Surface energy and work function of films that contain cadmium

The following table brings together 11 films that contain cadmium, with surface energy and work function for each, as calculated with r2SCAN in the program GPAW.

```
crystal,crystal structure,film,surface energy (J/m²),work function (eV)
MgZn2CdO4(010),Amm2,11.8 Å,2.60,5.42
CdO(110),rock salt,5.0 Å,1.57,4.87
CdCN2(10-10),R-3m,5.1 Å,1.07,4.71
ScCd3(0001),P6_3/mmc,9.6 Å,0.90,3.98
CdAg(110),CsCl type,7.0 Å,0.79,4.35
CaCdAu2(110),Heusler,7.3 Å,0.68,3.58
Cd3Ni(111),Cu3Au type,9.5 Å,0.67,4.33
Cd2SeS(100),P4/nmm,10.0 Å,0.66,4.68
Cd3Se2S(001),Immm,17.7 Å,0.58,5.15
Cd2TeSe(100),P4/nmm,6.2 Å,0.56,4.92
CdSn2As2(11-20),R-3m,4.0 Å,0.49,4.49
```

In this set of crystals, the work function does not appear to depend in any clear way on the surface energy. Averaged over the 3 crystals that contain selenium, the work function comes to 4.92 eV. The remaining crystals average 4.47 eV. The largest work function in the table belongs to MgZn2CdO4(010), at 5.42 eV, while CaCdAu2(110) sits at the other end with 3.58 eV. Close as CaCdAu2(110) and Cd3Ni(111) are in surface energy (0.68 J/m² and 0.67 J/m²), they stand well apart in work function: 3.58 eV for CaCdAu2(110), 4.33 eV for Cd3Ni(111).